**Point defects in crystals that contain gallium: defect formation energy and density of states near the Fermi level**

Below are 19 point defects in crystals that contain gallium. For each one, the table shows the defect formation energy and density of states near the Fermi level that come out of our PBEsol calculations in VASP.

| crystal | crystal structure | defect | defect formation energy (eV) | DOS within 0.4 eV of the Fermi level (states/eV per atom) |
|---|---|---|---|---|
| MnGaPt | P6_3/mmc | Ga vacancy, cell of 35 atoms | 1.9 | 0.6 |
| MnGa | P4/mmm | Mn vacancy, cell of 31 atoms | 0.6 | 0.6 |
| LaGa2 | Cmmm | La vacancy, −2.4% biaxial strain in the (11-20) plane, cell of 23 atoms | 2.0 | 0.6 |
| Li4GaAu2As | R3m | Au-on-Li antisite (next to 3 As, 4 Au, 3 Ga and 4 Li), cell of 32 atoms | 0.8 | 0.2 |
| Ga4Sb3As | R3m | Ga vacancy (site 3 of 4), cell of 31 atoms | 1.8 | 0.2 |
| AlGaSbP | R3m | Sb-on-Al antisite, cell of 28 atoms | 2.0 | 0.1 |
| GaRu | P4/mmm | Ru vacancy, −1.5% biaxial strain in the (001) plane, cell of 31 atoms | 0.1 | 0.8 |
| AlGa3P2N2 | P3m1 | P vacancy (next to 3 Al and 1 Ga), +2.4% biaxial strain in the (0001) plane, cell of 31 atoms | 2.5 | 0.1 |
| AlGaAsN | P3m1 | As-on-Ga antisite, cell of 36 atoms | 1.7 | 0.1 |
| Mn3Ga | I4/mmm | Ga vacancy, cell of 31 atoms | 3.2 | 0.9 |
| LaMgGa | P-62m | Ga vacancy (next to 6 La and 3 Mg), cell of 26 atoms | 2.3 | 0.7 |
| Ga2FeTe4 | P-42m | Fe interstitial, cell of 29 atoms | 0.8 | 0.5 |
| Li3GaIn | R3m | Li-on-In antisite, cell of 35 atoms | 0.6 | 0.2 |
| GaInTe2 | R-3m | Te-on-In antisite, cell of 28 atoms | 0.7 | 0.4 |
| GaIn2Sb3 | P3m1 | Li interstitial, cell of 25 atoms | -0.3 | 0.1 |
| AlGaCu | half-Heusler | Ga vacancy, cell of 23 atoms | 1.9 | 0.3 |
| GaBSb2 | R3m | Sb vacancy (next to 3 B and 1 Ga), cell of 27 atoms | 0.6 | 0.2 |
| YGa2 | P6/mmm | Y vacancy, cell of 23 atoms | 4.0 | 0.5 |
| AlGa2BSb4 | R3m | Ga vacancy (site 2 of 2), cell of 31 atoms | 1.5 | 0.2 |

The defect formation energy runs from -0.3 eV for the Li interstitial in GaIn2Sb3 up to 4.0 eV for the Y vacancy in YGa2. We find no clear link between density of states near the Fermi level and defect formation energy across this table. If we split the table, the 3 crystals that contain indium average 0.3 eV in defect formation energy, while the rest average 1.7 eV. The defect energies we give are for neutral defects, with atoms exchanged with the pure elements.